A table of outward shift of the neighbours and defect formation energy for point defects in crystals that contain antimony

The table we put together listed the outward shift of the neighbours and defect formation energy of 13 point defects in crystals that contain antimony, all calculated with PET-MAD-S 1.6 in UPET.

```
crystal     crystal structure                                                                   defect  mean outward shift of neighbours (Å)  defect formation energy (eV)
In4SbAs2P                 R3m                                       P-on-Sb antisite, cell of 32 atoms                                  -0.2                        -0.330
LiSbS3                    R3c                                              S vacancy, cell of 29 atoms                                   0.2                        -0.312
InAu2Sn2Sb              P-4m2                                      Sn-on-Sb antisite, cell of 24 atoms                                   0.0                        -0.221
SrAg4SbAs                 R3m                                      As-on-Sb antisite, cell of 28 atoms                                  -0.2                        -0.151
Ga3In2Sb5                  C2                        In-on-Ga antisite (site 1 of 2), cell of 30 atoms                                   0.1                         0.044
LiMgSb           half-Heusler                                             Li vacancy, cell of 47 atoms                                  -0.2                         0.203
Ag6SnSb                  Pmm2                        Sb-on-Ag antisite (site 3 of 4), cell of 32 atoms                                   0.1                         1.036
AlInSbAs                  R3m                                      In-on-Sb antisite, cell of 28 atoms                                  -0.1                         1.413
Al2GaSb3                 P3m1              Ga-on-Sb antisite (next to 1 Al and 3 Ga), cell of 24 atoms                                  -0.2                         1.455
Al3Ga4Sb7                  Cm                        Sb-on-Ga antisite (site 4 of 4), cell of 42 atoms                                   0.2                         1.612
AlGaSbP                   R3m  Ga vacancy, −2.25% biaxial strain in the (0001) plane, cell of 27 atoms                                  -0.1                         2.734
MgPtSb           half-Heusler                                      Sb-on-Pt antisite, cell of 24 atoms                                   0.2                         2.840
Ga2SbAs                   R3m                                             As vacancy, cell of 27 atoms                                  -0.7                         3.014
```

The highest defect formation energy in the table belonged to the As vacancy in Ga2SbAs (3.014 eV), and the lowest defect formation energy belonged to the P-on-Sb antisite in In4SbAs2P (-0.330 eV). We looked for a link between outward shift of the neighbours and defect formation energy and, for these crystals, did not find a clear one. We grouped together the 5 crystals that contain gallium. Their defect formation energy averaged 1.772 eV, while the other crystals averaged 0.560 eV.